### Computed distance to the site's neighbours and change in volume per atom: point defects in crystals that contain oxygen

In the table, 11 point defects in crystals that contain oxygen are given with their distance to the site's neighbours and change in volume per atom, which were obtained from PBEsol calculations in GPAW.

```
crystal	crystal structure	defect	mean distance to neighbours (Å)	change in volume (%)
Mg4ZrSnO8	P2/m	25% Bi	2.650	10.82
ZnCdO2	P3m1	Cl-doped, cell of 36 atoms	2.533	3.63
NaFeO2	C2/m	Ag-doped, cell of 32 atoms	2.411	0.46
CoCO3	R-3c	Cd-doped, cell of 40 atoms	2.243	3.27
ZrTiPb2O6	P4mm	16.7% N	2.235	0.90
In2O3	R-3c	25% Sn	2.150	2.36
InAgO2	R-3m	14.3% Mg	2.115	-2.51
PbTiO3	P4mm	N-doped, cell of 30 atoms	1.999	-0.09
TaNbO5	Immm	W-doped, cell of 28 atoms	1.938	-0.50
Ta2O5	Cmmm	20% N, +0.8% biaxial strain in the (001) plane	1.921	0.72
Cu2O	Pn-3m	N-doped, cell of 24 atoms	1.800	-0.50
```

Of all crystals in the table, N-doped Cu2O has the smallest distance to the site's neighbours (1.800 Å) and Mg4ZrSnO8 with 25% Bi the largest (2.650 Å). A tendency can be seen for the change in volume per atom to be larger in crystals whose distance to the site's neighbours is larger. Ag-doped NaFeO2 and In2O3 with 25% Sn go against this. Although the distance to the site's neighbours of Ag-doped NaFeO2 (2.411 Å) is larger than that of In2O3 with 25% Sn (2.150 Å), a smaller change in volume per atom is obtained for Ag-doped NaFeO2: 0.46 % against 2.36 %.